Here you find 8 films that contain aluminium. For each of them, the work function and surface energy were calculated with PBEsol in the unnamed plane-wave code, and the table shows the results.

```
crystal         crystal structure    film  work function (eV)  surface energy (J/m²)
Zr2AlC(10-10)            P6_3/mmc  11.4 Å                3.76                    2.4
AlCuAg(100)                  Imm2   4.5 Å                4.38                    1.5
Hf6Al2CN(110)                C2/m   9.5 Å                3.43                    2.5
YAl2N3(100)                P2_1/m   5.6 Å                3.00                    3.0
AlAu2(001)                 I4/mmm  17.5 Å                4.96                    1.5
Al2CoCu(110)               P4/mmm   6.1 Å                4.82                    1.8
Y2AlRe2Sb(010)               Amm2   4.2 Å                3.71                    1.7
AlAu4(10-11)                 R-3m   5.1 Å                4.86                    1.0
```

If you compare the surface energy and the work function column, you will see that a higher surface energy mostly goes with a smaller work function. Not every pair fits. Take Zr2AlC(10-10) (surface energy 2.4 J/m², work function 3.76 eV) and Y2AlRe2Sb(010) (surface energy 1.7 J/m², work function 3.71 eV): Zr2AlC(10-10) has the higher surface energy, yet its work function is larger. With 4.96 eV, the work function of AlAu2(001) is the largest in this table. The work function of YAl2N3(100), 3.00 eV, is the smallest.